Each row gives one of 16 crystals of four elements. The columns hold the elastic constant C13 and volume per atom, as calculated with r2SCAN in the unnamed plane-wave code.

\begin{tabular}{lrrr}
\hline
crystal & structure & C13 (GPa) & volume per atom (Å³) \\
\hline
ZnAlInSe4 & I-4 & 28.71 & 25.69 \\
Nb4Ru2CN & P-3m1 & 170.45 & 13.74 \\
ScAl2GaO6 & R3 & 123.25 & 9.54 \\
KNaAl2Te4 & I422 & 9.23 & 31.17 \\
SrCaSn2O6 & P4/mmm & 88.32 & 13.17 \\
Sc2AlBiO6 & R3 & 118.48 & 11.90 \\
Ba2NbAlO6 & P4/mmm & 110.03 & 12.87 \\
Al4Co2CuRu & I4/mmm & 144.50 & 12.18 \\
ZrHfAsC & P4/mmm & 57.86 & 16.54 \\
SrVNiAs2 & I-4m2 & 50.36 & 19.76 \\
V2MnCoSb2 & R3m & 127.53 & 16.07 \\
SrMnSeO6 & P312 & 61.34 & 12.52 \\
HfNiRuSi2 & I-4m2 & 139.43 & 14.25 \\
ZrHfSiC & P4/mmm & 63.40 & 16.07 \\
CdHg2Te2Se & P3m1 & 29.17 & 33.28 \\
Zn2Hg2SeS3 & P3m1 & 44.29 & 23.38 \\
\hline
\end{tabular}

In this table, the elastic constant C13 tends to be lower where the volume per atom is larger. V2MnCoSb2 and SrMnSeO6 do not fit the tendency. The volume per atom is 16.07 Å³ for V2MnCoSb2 and 12.52 Å³ for SrMnSeO6. The elastic constant C13 is 127.53 GPa for V2MnCoSb2 and 61.34 GPa for SrMnSeO6, so the elastic constant C13 of V2MnCoSb2 is higher. The elastic constant C13 ranges from 9.23 GPa for KNaAl2Te4 to 170.45 GPa for Nb4Ru2CN.